**Longitudinal speed of sound, minimum optical phonon frequency and elastic constant C11 of crystals that contain silver**

Values for longitudinal speed of sound, minimum optical phonon frequency and elastic constant C11 of 10 crystals that contain silver come from PET-OMat-S calculations run in UPET 0.3.1.

| crystal | longitudinal speed of sound (km/s) | min. optical phonon at Γ (cm⁻¹) | C11 (GPa) |
|---|---|---|---|
| Zn2AlAgTe4 (I-42m) | 3.5 | 38.5 | 58.2 |
| Ag3AuCl4 (I4/mmm) | 2.6 | 26.3 | 61.9 |
| ZnAg2SiSe4 (I-4) | 3.8 | 26.2 | 69.5 |
| CdCuAgSiSe4 (I-4) | 3.9 | 36.1 | 72.0 |
| Al2AgSn2Sb (P-6m2) | 3.2 | -69.5 | 72.2 |
| Ca3Ag3Sb2P (P-6) | 4.1 | 55.4 | 87.3 |
| LaZnAg (P-6m2) | 3.2 | 95.8 | 94.9 |
| NiAg2Ru (P4/mmm) | 4.2 | 85.4 | 211.7 |
| CoCuAg (P3m1) | 4.5 | 73.5 | 214.3 |
| Co2Ni2Ag (R-3m) | 5.2 | 59.1 | 292.4 |

- LaZnAg tops the table in minimum optical phonon frequency with 95.8 cm⁻¹, while Al2AgSn2Sb sits at the bottom with -69.5 cm⁻¹.
- The minimum optical phonon frequency and the elastic constant C11 tend to move together: higher minimum optical phonon frequency, higher elastic constant C11.
- Zn2AlAgTe4 and Al2AgSn2Sb go against this: Zn2AlAgTe4 has the higher minimum optical phonon frequency (38.5 cm⁻¹ vs -69.5 cm⁻¹), yet its elastic constant C11 is lower (58.2 GPa vs 72.2 GPa).
- LaZnAg is likewise an exception. Compared with Co2Ni2Ag, it has the higher minimum optical phonon frequency (95.8 cm⁻¹ against 59.1 cm⁻¹), while its elastic constant C11 (94.9 GPa) is lower than that of Co2Ni2Ag (292.4 GPa).

Any negative phonon frequency in the table is really an imaginary frequency, so this form of the structure is not stable. Not all of these crystals are known to be makeable, and some exist only as calculations. These results don't settle that.